Sheets that contain tin: electron affinity, minimum direct gap and ionisation energy

Here are 6 sheets that contain tin, with their electron affinity, minimum direct gap and ionisation energy as calculated with LAK using VASP. The atoms sit where a prior relaxation with rev-vdW-DF2 placed them.

\begin{tabular}{lrrrr}
\hline
crystal & form & electron affinity (eV) & minimum direct gap (eV) & ionisation energy (eV) \\
\hline
ZrSnS4 & single layer & 6.17 & 1.6 & 7.056 \\
Sn2SeS & single layer & 2.99 & 1.5 & 4.381 \\
SnSe & 3 layers & 3.24 & 1.4 & 4.453 \\
PtSn3Se8 & single layer & 4.77 & 1.4 & 6.143 \\
SnSb2Te4 & single layer & 4.00 & 0.8 & 4.780 \\
GeSnSb4Te8 & 2 layers & 4.07 & 0.4 & 4.437 \\
\hline
\end{tabular}

ZrSnS4 tops the list for ionisation energy with 7.056 eV, while Sn2SeS comes last with 4.381 eV. By and large, the larger the electron affinity, the higher the ionisation energy. Not every pair fits. With an electron affinity of 4.07 eV, GeSnSb4Te8 is ahead of SnSe at 3.24 eV, but its ionisation energy of 4.437 eV is lower than the 4.453 eV of SnSe.